Density of states near the Fermi level, change in volume per atom and distance to the site's neighbours across point defects in crystals that contain germanium

This table covers 11 point defects in crystals that contain germanium. Its columns give the density of states near the Fermi level, change in volume per atom and distance to the site's neighbours, computed with r2SCAN using GPAW 26.7.0.

```json
[
  {"crystal": "TiTaSi2Ge2", "crystal structure": "C2", "defect": "25% In", "DOS within 0.4 eV of the Fermi level (states/eV per atom)": 0.28, "change in volume (%)": 5.42, "mean distance to neighbours (Å)": 2.85},
  {"crystal": "SiGe2Sn", "crystal structure": "Pm", "defect": "16.7% Sb", "DOS within 0.4 eV of the Fermi level (states/eV per atom)": 0.25, "change in volume (%)": 4.57, "mean distance to neighbours (Å)": 2.80},
  {"crystal": "Ge", "crystal structure": "diamond", "defect": "6.25% As", "DOS within 0.4 eV of the Fermi level (states/eV per atom)": 0.19, "change in volume (%)": 1.63, "mean distance to neighbours (Å)": 2.53},
  {"crystal": "IrGe4", "crystal structure": "P3_121", "defect": "Sn-doped, cell of 30 atoms", "DOS within 0.4 eV of the Fermi level (states/eV per atom)": 0.21, "change in volume (%)": 1.47, "mean distance to neighbours (Å)": 2.68},
  {"crystal": "Si4GeC3", "crystal structure": "Pmm2", "defect": "16.7% N", "DOS within 0.4 eV of the Fermi level (states/eV per atom)": 0.13, "change in volume (%)": 0.47, "mean distance to neighbours (Å)": 2.00},
  {"crystal": "GePb3C2", "crystal structure": "P3m1", "defect": "25% B", "DOS within 0.4 eV of the Fermi level (states/eV per atom)": 0.22, "change in volume (%)": 0.28, "mean distance to neighbours (Å)": 2.36},
  {"crystal": "Nb3Ge", "crystal structure": "Pm-3n", "defect": "25% Ga", "DOS within 0.4 eV of the Fermi level (states/eV per atom)": 1.08, "change in volume (%)": 0.19, "mean distance to neighbours (Å)": 2.89},
  {"crystal": "LiPd2Ge", "crystal structure": "Heusler", "defect": "12.5% Al", "DOS within 0.4 eV of the Fermi level (states/eV per atom)": 0.43, "change in volume (%)": -0.24, "mean distance to neighbours (Å)": 2.61},
  {"crystal": "SrPd2Ge2", "crystal structure": "I4/mmm", "defect": "La-doped, cell of 25 atoms", "DOS within 0.4 eV of the Fermi level (states/eV per atom)": 0.53, "change in volume (%)": -0.44, "mean distance to neighbours (Å)": 3.41},
  {"crystal": "Ge3Sn", "crystal structure": "P3m1", "defect": "16.7% P", "DOS within 0.4 eV of the Fermi level (states/eV per atom)": 0.16, "change in volume (%)": -1.97, "mean distance to neighbours (Å)": 2.52},
  {"crystal": "SiGeSn", "crystal structure": "P3m1", "defect": "25% B", "DOS within 0.4 eV of the Fermi level (states/eV per atom)": 0.19, "change in volume (%)": -5.59, "mean distance to neighbours (Å)": 2.30}
]
```

TiTaSi2Ge2 with 25% In has the largest change in volume per atom here, 5.42 %. SiGeSn with 25% B has the smallest, -5.59 %. Does the distance to the site's neighbours follow the change in volume per atom? In this table, not in any clear way.